**Band gap and volume per atom of crystals that contain oxygen**

The table below lists the band gap and volume per atom of 14 crystals that contain oxygen, calculated with PBE+U in SIESTA 5.4.2.

| crystal | structure | band gap (eV) | volume per atom (Å³) |
|---|---|---|---|
| V2Mn2O7 | C2/m | 1.68 | 13.40 |
| TaVO4 | P-4m2 | 1.68 | 10.28 |
| NaMnO2 | P-1 | 1.88 | 11.36 |
| Sr2TiSnO6 | I4/m | 2.62 | 13.16 |
| Sr2HfSnO6 | I4/m | 3.59 | 13.98 |
| ZrHf3O8 | C222 | 4.13 | 14.39 |
| HfSnO4 | P2/c | 2.78 | 14.58 |
| TaNbH2O6 | R3 | 2.30 | 9.19 |
| K2TaBiO6 | Fm-3m | 0.00 | 14.28 |
| SnO2 | P3_221 | 1.55 | 17.79 |
| Na2H2SO | Pm | 2.87 | 14.99 |
| Mg2SnO4 | spinel | 1.72 | 11.91 |
| PbZrO3 | P4mm | 2.25 | 14.98 |
| WMoO6 | P2_1 | 1.13 | 14.44 |

The volume per atom and the band gap appear to vary independently here. TaNbH2O6 and SnO2 mark the lower and upper limits of the volume per atom, with 9.19 Å³ and 17.79 Å³ respectively.